I calculated the formation energy, density of states near the Fermi level and volume per atom of 7 crystals that contain nickel with PBEsol, running VASP, and set out the values in the table below.

```
crystal            formation energy (eV/atom)  DOS within 0.2 eV of the Fermi level (states/eV per atom)  volume per atom (Å³)
Co6NiRu (Pmm2)                         0.0624                                                        1.1                10.745
Co2Ni5Pt (Cmmm)                       −0.0121                                                        1.5                11.058
NiCu9 (P-6m2)                          0.0070                                                        0.4                11.238
Al5Ni3CuIr (P4mm)                     −0.6443                                                        0.3                12.318
Ni3RuGe4 (Pm)                         −0.3531                                                        0.3                13.503
ZrNi3Si3Ge (Pm)                       −0.5033                                                        0.4                13.896
TaNiGe (P6_3mc)                       −0.4038                                                        0.5                14.118
```

The volume per atom ranges from 10.745 Å³ for Co6NiRu to 14.118 Å³ for TaNiGe. Looking down the table, I see that the crystals with a larger volume per atom mostly show a lower formation energy. A counterexample: TaNiGe (volume per atom 14.118 Å³, formation energy −0.4038 eV/atom) and Al5Ni3CuIr (volume per atom 12.318 Å³, formation energy −0.6443 eV/atom). The volume per atom of TaNiGe is larger, yet its formation energy is higher.